The values in the table are the defect formation energy and maximum shift of a host atom of 10 copper interstitials in crystals that contain germanium, each calculated with SevenNet-l3i5 in SevenNet.

```json
[
  {"crystal": "Ge2BiSb3Te8", "crystal structure": "P1", "defect": "Cu interstitial, cell of 29 atoms", "defect formation energy (eV)": -0.029, "max. shift of a host atom (Å)": 0.80},
  {"crystal": "Ge7C", "crystal structure": "P-43m", "defect": "Cu interstitial, cell of 33 atoms", "defect formation energy (eV)": 0.377, "max. shift of a host atom (Å)": 0.19},
  {"crystal": "Si3GeSnC3", "crystal structure": "P3m1", "defect": "Cu interstitial, cell of 33 atoms", "defect formation energy (eV)": 0.428, "max. shift of a host atom (Å)": 0.72},
  {"crystal": "Si7Ge3", "crystal structure": "R3m", "defect": "Cu interstitial, cell of 31 atoms", "defect formation energy (eV)": 1.108, "max. shift of a host atom (Å)": 0.06},
  {"crystal": "Si7Ge", "crystal structure": "P-43m", "defect": "Cu interstitial, cell of 33 atoms", "defect formation energy (eV)": 1.190, "max. shift of a host atom (Å)": 0.05},
  {"crystal": "SiGe4Sn", "crystal structure": "P3m1", "defect": "Cu interstitial, cell of 55 atoms", "defect formation energy (eV)": 1.230, "max. shift of a host atom (Å)": 0.13},
  {"crystal": "Ge", "crystal structure": "diamond", "defect": "Cu interstitial, cell of 33 atoms", "defect formation energy (eV)": 1.253, "max. shift of a host atom (Å)": 0.07},
  {"crystal": "Si2GeN4", "crystal structure": "P2_1/m", "defect": "Cu interstitial, cell of 29 atoms", "defect formation energy (eV)": 2.186, "max. shift of a host atom (Å)": 0.17},
  {"crystal": "In2SiGeO7", "crystal structure": "Cm", "defect": "Cu interstitial, cell of 34 atoms", "defect formation energy (eV)": 2.393, "max. shift of a host atom (Å)": 0.76},
  {"crystal": "SiGe5N8", "crystal structure": "I-4", "defect": "Cu interstitial, cell of 29 atoms", "defect formation energy (eV)": 4.144, "max. shift of a host atom (Å)": 0.43}
]
```

The largest maximum shift of a host atom belonged to the Cu interstitial in Ge2BiSb3Te8 (0.80 Å), the smallest to the Cu interstitial in Si7Ge (0.05 Å). The maximum shifts of a host atom did not follow the defect formation energies in any evident way.

All defects were treated as neutral. Their energies assumed that atoms were exchanged with the pure elements.